The electron affinity, band gap and ionisation energy in this table came from PBEsol calculations run in the unnamed code, one for each of the 12 films that contain antimony.

| crystal | crystal structure | film | electron affinity (eV) | band gap (eV) | ionisation energy (eV) |
|---|---|---|---|---|---|
| Ga3SbAsP(11-20) | P3m1 | 4.1 Å | 3.8 | 1.45 | 5.203 |
| In5Sb2P3(11-20) | R3m | 4.3 Å | 3.7 | 1.43 | 5.135 |
| KAgSb2S4(100) | C2 | 10.2 Å | 3.7 | 1.37 | 5.038 |
| Al4GaSb5(100) | Imm2 | 4.3 Å | 3.8 | 1.31 | 5.093 |
| GaIn4Sb3As2(010) | Cm | 4.4 Å | 3.7 | 1.18 | 4.914 |
| In6SbAs3P2(10-10) | P31m | 6.4 Å | 4.3 | 0.93 | 5.210 |
| Sb4Te3Se3(010) | C2/m | 8.3 Å | 4.1 | 0.86 | 4.926 |
| GaIn2Sb3(11-20) | P3m1 | 9.0 Å | 3.9 | 0.64 | 4.590 |
| Ga2BSbAs2(11-20) | P3m1 | 7.8 Å | 4.3 | 0.62 | 4.885 |
| AlGa2SbAs2(11-20) | P3m1 | 10.3 Å | 4.3 | 0.53 | 4.869 |
| Al2Ga3Sb4As(100) | Imm2 | 8.6 Å | 4.2 | 0.49 | 4.700 |
| CoSbS(100) | Pmn2_1 | 3.6 Å | 4.6 | 0.23 | 4.820 |

For ionisation energy, the range ran from 4.590 eV for GaIn2Sb3(11-20) up to 5.210 eV for In6SbAs3P2(10-10). There was a rough trend: a higher ionisation energy tended to come with a larger band gap. One exception was In6SbAs3P2(10-10) against KAgSb2S4(100). In6SbAs3P2(10-10) had the higher ionisation energy (5.210 eV against 5.038 eV), yet its band gap was smaller, 0.93 eV against 1.37 eV. Ga3SbAsP(11-20) and In6SbAs3P2(10-10) had nearly the same ionisation energy, 5.203 eV and 5.210 eV, but clearly different band gaps, 1.45 eV and 0.93 eV.